### Calculated maximum zone-centre phonon frequency without LO shift and minimum optical phonon frequency for crystals of space group Cmmm that contain tungsten

The table below lists the maximum zone-centre phonon frequency without LO shift and minimum optical phonon frequency of 9 crystals of space group Cmmm that contain tungsten, as calculated with PET-OMat-S in UPET.

```
crystal    max. phonon at Γ, no LO shift (cm⁻¹)  min. optical phonon at Γ (cm⁻¹)
TaW3                                      205.6                             92.3
TaW5                                      209.3                             64.2
TiW                                       210.8                            142.9
NbW3                                      225.1                             93.1
VW3                                       268.8                             96.2
Co3WSi8                                   372.2                           -158.4
Hf3Nb2WN6                                 569.6                           -196.6
W2TeS6O3                                  616.5                           -110.5
WMoO6                                     964.7                           -285.8
```

On the whole, the crystals with the higher maximum zone-centre phonon frequency without LO shift are those with the lower minimum optical phonon frequency. VW3 and TaW5 form an exception: with maximum zone-centre phonon frequency without LO shift values of 268.8 cm⁻¹ and 209.3 cm⁻¹, the minimum optical phonon frequency of VW3 (96.2 cm⁻¹) is higher than that of TaW5 (64.2 cm⁻¹). TiW shows the highest minimum optical phonon frequency in the table (142.9 cm⁻¹), while the lowest belongs to WMoO6 (-285.8 cm⁻¹). Negative entries in the phonon table should be read as imaginary frequencies. A structure that shows one is not stable in the form given.